## Calculated values of maximum zone-centre phonon frequency without LO shift and Young's modulus for crystals of three elements

Using PBEsol in VASP 6.6.1, we calculated the maximum zone-centre phonon frequency without LO shift and Young's modulus of 8 crystals of three elements, which the table below summarizes. The column of mean atomic mass is determined by the formula, not by the calculations.

```
crystal	max. phonon at Γ, no LO shift (cm⁻¹)	Young's modulus (GPa)	mean atomic mass (u)
Ca2BiI (P3m1)	204.8	14.3	104
LiCdAg2 (Heusler)	310.9	33.9	84
Al2CoCu (Heusler)	331.3	184.7	44
Bi2SO2 (P-3m1)	376.3	116.2	96
NaYO2 (R-3m)	475.4	139.1	36
MgCoF4 (Cmmm)	508.9	113.6	27
ZrHfO4 (I4_1/a)	699.5	202.2	56
Si3PbC4 (Amm2)	854.3	311.1	42
```

Si3PbC4 has the highest maximum zone-centre phonon frequency without LO shift in the table, and Ca2BiI has the lowest maximum zone-centre phonon frequency without LO shift. Where the Young's modulus is higher, the maximum zone-centre phonon frequency without LO shift is usually higher too. The trend does not hold for Al2CoCu and MgCoF4. Although the Young's modulus of Al2CoCu is higher (184.7 GPa compared with 113.6 GPa), its maximum zone-centre phonon frequency without LO shift is lower, at 331.3 cm⁻¹ against 508.9 cm⁻¹.